# How single layers differ in mean nearest-neighbour distance and in-plane Young's modulus

Here are 12 single layers, with their mean nearest-neighbour distance and in-plane Young's modulus as calculated with CHGNet 0.3.0 using the chgnet package.

| crystal | mean nearest-neighbour distance (Å) | in-plane Young's modulus (N/m) |
|---|---|---|
| CuBr | 2.4994 | 24.6 |
| MoTe2 | 2.7193 | 48.8 |
| B3P2N | 1.5980 | 61.1 |
| Si3C5 | 1.5980 | 94.0 |
| ZrSe2 | 2.7097 | 23.0 |
| Mo2Se3S | 2.4832 | 84.3 |
| SnS2 | 2.6021 | 28.5 |
| PbS | 2.8833 | 17.1 |
| SnSeS | 2.6502 | 23.9 |
| MoTeS | 2.5329 | 44.3 |
| Ga6Te5Se | 2.5713 | 6.9 |
| Bi2Te3 | 3.0801 | 6.9 |

Where the mean nearest-neighbour distance is larger, the in-plane Young's modulus is mostly lower. Not every pair fits. With a mean nearest-neighbour distance of 2.7193 Å, MoTe2 is ahead of Ga6Te5Se at 2.5713 Å, but its in-plane Young's modulus of 48.8 N/m is higher than the 6.9 N/m of Ga6Te5Se. In mean nearest-neighbour distance, CuBr and Mo2Se3S hardly differ (2.4994 Å and 2.4832 Å), yet the in-plane Young's modulus of CuBr is 24.6 N/m while that of Mo2Se3S is 84.3 N/m.